For 12 crystals of space group I4mm, the elastic constant C33, Debye temperature and Poisson's ratio were calculated with PET-MAD-S 1.6 using UPET 0.3.1 and are given below.

| crystal | C33 (GPa) | elastic Debye temperature (K) | Poisson's ratio |
|---|---|---|---|
| VSiGe | 348 | 623.2 | 0.1782 |
| ScAlGaN3 | 372 | 855.5 | 0.2104 |
| YScInN3 | 272 | 595.9 | 0.2383 |
| HfTiNbN3 | 424 | 556.6 | 0.2696 |
| AlGaInAs3 | 107 | 308.9 | 0.2735 |
| BaRh2AsP | 107 | 283.0 | 0.2761 |
| LaAl3Pt | 129 | 287.1 | 0.2970 |
| SrPd2AsP | 136 | 292.2 | 0.2977 |
| TaNbWC3 | 511 | 480.2 | 0.2989 |
| SrAgSi3 | 123 | 316.9 | 0.3123 |
| BaIn2AgIr | 92 | 176.9 | 0.3417 |
| InCu2Au2Sn | 146 | 179.4 | 0.3907 |

Among these crystals, the elastic constant C33 is highest for TaNbWC3, at 511 GPa, and lowest for BaIn2AgIr, at 92 GPa. The elastic constant C33 and the Debye temperature tend to rise together: a higher elastic constant C33 usually comes with a higher Debye temperature. InCu2Au2Sn does not follow this tendency: its elastic constant C33 is higher than that of AlGaInAs3 (146 GPa compared with 107 GPa), yet its Debye temperature is lower (179.4 K compared with 308.9 K). The 3 crystals that contain nitrogen have a mean elastic constant C33 of 356 GPa. For the others, the mean is 189 GPa.